# Fermi velocity, lattice parameter a and formation energy for a set of crystals of space group P4/mmm that contain rhodium

This table holds 6 crystals of space group P4/mmm that contain rhodium. Each row gives the Fermi velocity, lattice parameter a and formation energy, calculated with RPBE in SIESTA.

| crystal | mean Fermi velocity (×10⁵ m/s) | a (Å) | formation energy (eV/atom) |
|---|---|---|---|
| TaCo2Rh | 2.84 | 3.772 | -0.2943 |
| Al2CoRh | 3.64 | 4.167 | -0.8015 |
| TaRhW2 | 3.86 | 3.834 | 0.0323 |
| TaRhRu2 | 4.42 | 3.905 | -0.3347 |
| TaAl2Rh | 4.87 | 4.016 | -0.4818 |
| RhW | 7.20 | 2.768 | -0.1485 |

As a rule, a larger lattice parameter a comes with a lower formation energy. The rule is a tendency, not a law. An exception is TaRhW2 against TaCo2Rh: TaRhW2 has the larger lattice parameter a of the two (3.834 Å against 3.772 Å), yet its formation energy of 0.0323 eV/atom is higher than that of TaCo2Rh (-0.2943 eV/atom). Al2CoRh has the largest lattice parameter a in the table, at 4.167 Å. RhW has the smallest, at 2.768 Å.